Table of calculated mean nearest-neighbour distance, surface energy, work function and density of states near the Fermi level: films that contain ruthenium

The values in this table come from PBEsol calculations in the unnamed plane-wave code and cover the mean nearest-neighbour distance, surface energy, work function and density of states near the Fermi level of 9 films that contain ruthenium.

```
crystal	crystal structure	film	mean nearest-neighbour distance (Å)	surface energy (J/m²)	work function (eV)	DOS within 0.2 eV of the Fermi level (states/eV per atom)
RuOsB4(110)	Pmm2	9.7 Å	1.9028	2.361	5.47	0.31
TiNbAl2Ru4(10-10)	R-3m	3.7 Å	2.4451	2.974	4.32	0.97
CoNiPtRu(110)	P4mm	3.7 Å	2.4234	2.692	5.23	1.49
RuO3(11-20)	P6_322	11.8 Å	1.8224	0.760	6.60	0.47
NiRuSi4(101)	P4/mmm	6.4 Å	2.3070	1.287	5.06	0.41
Ru2Si(100)	Pnma	7.9 Å	2.4340	2.816	4.54	0.82
BaRu2O6(11-20)	P-31m	10.6 Å	1.9477	0.683	4.99	0.54
V2CoRuGe2(100)	Pmn2_1	9.4 Å	2.3256	2.068	4.69	1.05
Ta5RuW4(110)	P4/mmm	4.5 Å	2.6084	3.103	4.68	1.30
```

The highest surface energy belongs to Ta5RuW4(110) (3.103 J/m²), the lowest to BaRu2O6(11-20) (0.683 J/m²). Crystals with a larger mean nearest-neighbour distance mostly have a higher surface energy as well. Counter to this tendency, the surface energy of NiRuSi4(101) (1.287 J/m²) is lower than that of RuOsB4(110) (2.361 J/m²), even though the mean nearest-neighbour distance of NiRuSi4(101) is larger (2.3070 Å vs 1.9028 Å).